**Table of transverse speed of sound, mean nearest-neighbour distance and formation energy for crystals of space group Pmm2 that contain tin**

Values of transverse speed of sound, mean nearest-neighbour distance and formation energy for 10 crystals of space group Pmm2 that contain tin follow. They were calculated with MACE-MPA-0 in MACE 0.3.16.

| crystal | transverse speed of sound (km/s) | mean nearest-neighbour distance (Å) | formation energy (eV/atom) |
|---|---|---|---|
| SrHf2SnO6 | 2.94 | 2.1230 | −3.0934 |
| Hf3Si2Ge2SnO16 | 3.95 | 1.8751 | −2.6545 |
| KLaSn2O6 | 3.65 | 2.2079 | −2.2705 |
| Zn2Cd2GeSnO8 | 2.76 | 2.0186 | −1.5248 |
| CuAu2Pd3Sn2 | 1.28 | 2.8370 | −0.2725 |
| Ag5PdSn2 | 1.42 | 2.8930 | −0.1027 |
| Ag2AuSn | 1.15 | 2.9738 | −0.0562 |
| NiCu2Ag3Sn2 | 1.59 | 2.7301 | 0.0473 |
| Cu3Ag3Sn2 | 1.56 | 2.7829 | 0.0624 |
| SiGe2Sn | 2.42 | 2.4937 | 0.0724 |

In most cases a crystal with a higher transverse speed of sound has a smaller mean nearest-neighbour distance. KLaSn2O6 is an exception: its transverse speed of sound is higher than that of Zn2Cd2GeSnO8 (3.65 km/s against 2.76 km/s), yet its mean nearest-neighbour distance is larger (2.2079 Å against 2.0186 Å). For the 4 crystals that contain oxygen, the transverse speed of sound averages 3.33 km/s. The remaining crystals average 1.57 km/s.